### Calculated volume per atom, minimum direct gap, formation energy and density for crystals that contain selenium

Here we look at 12 crystals that contain selenium. Their volume per atom, minimum direct gap, formation energy and density were calculated with PBE, using CP2K, and are given in the table.

```
crystal      structure  volume per atom (Å³)  minimum direct gap (eV)  formation energy (eV/atom)  density (g/cm³)
SnPb2TeSe2       P-3m1                  31.1                    0.269                       -0.46             7.29
Ge3SnSe2S2        Imm2                  23.9                    0.419                       -0.27             4.86
Mg2SeS           P-4m2                  25.5                    2.531                       -1.28             2.60
YAlSe3             R3c                  24.8                    1.500                       -1.28             4.73
Ge4Te2SeS         Pmm2                  25.4                    0.251                       -0.16             5.37
AlBiSe3            R3c                  26.0                    1.066                       -0.49             6.04
Ba2SeI2           Ibam                  49.3                    2.590                       -1.94             4.10
Cd6TeSe3S2          C2                  29.7                    0.512                       -0.65             5.14
ZnSnTeSe           R3m                  29.4                    0.284                       -0.43             5.52
Mg3SeS2          I-4m2                  24.9                    2.634                       -1.31             2.40
Ge6Te3Se2S          C2                  25.7                    0.258                       -0.15             5.44
Zn3Cd4Te6Se        R3m                  32.6                    0.420                       -0.58             5.41
```

Of all the crystals in the table, SnPb2TeSe2 has the highest density (7.29 g/cm³) and Mg3SeS2 the lowest (2.40 g/cm³). Most of the time, the crystals whose minimum direct gap is larger are the ones whose density is lower.

AlBiSe3 and Ge4Te2SeS depart from this pattern. The minimum direct gap is larger for AlBiSe3 (1.066 eV) than for Ge4Te2SeS (0.251 eV), yet the density of AlBiSe3, at 6.04 g/cm³, is higher than the 5.37 g/cm³ found for Ge4Te2SeS. We split the table into the 6 crystals that contain tellurium and the others. The mean density is 5.70 g/cm³ for the first group and 4.12 g/cm³ for the second. It is worth remembering that some of these crystals exist only on paper, and calculations of this kind do not show which ones can be made.